# Results for crystals that contain sulfur: shear modulus, bulk modulus and transverse speed of sound

Using SevenNet with SevenNet-l3i5+D3(BJ), we obtained the shear modulus, bulk modulus and transverse speed of sound of 10 crystals that contain sulfur, listed in the table below.

```
crystal	structure	shear modulus (GPa)	bulk modulus (GPa)	transverse speed of sound (km/s)
Al6Cd4SO12	I-43m	31.9	101	2.84
Ca4Al6SO12	I-43m	29.4	92	3.46
RbHf2AlS6	P4/mmm	31.9	68	2.69
Sc2AlGaS6	Cm	28.8	67	3.01
ZnHg5S6	Pm	12.9	58	1.35
CdHgS2	P3m1	12.4	57	1.43
Mg7Se2S5	I-4m2	16.8	57	2.60
Mg2CdHg2S5	I-4m2	13.8	56	1.67
Li2YBiS4	C2/m	27.0	51	2.43
Hg3Sb2S2Cl8	C2/m	9.4	26	1.37
```

In most pairs of crystals, the one with the higher transverse speed of sound also has the higher shear modulus. Sc2AlGaS6 and RbHf2AlS6 go against this tendency. Sc2AlGaS6 has the higher transverse speed of sound (3.01 km/s against 2.69 km/s), yet its shear modulus, 28.8 GPa, is lower than that of RbHf2AlS6, 31.9 GPa. The mean transverse speed of sound is 1.46 km/s for the 4 crystals that contain mercury and 2.84 km/s for the remaining ones.

These results say nothing about whether every crystal here can be made. Some of them exist only on paper.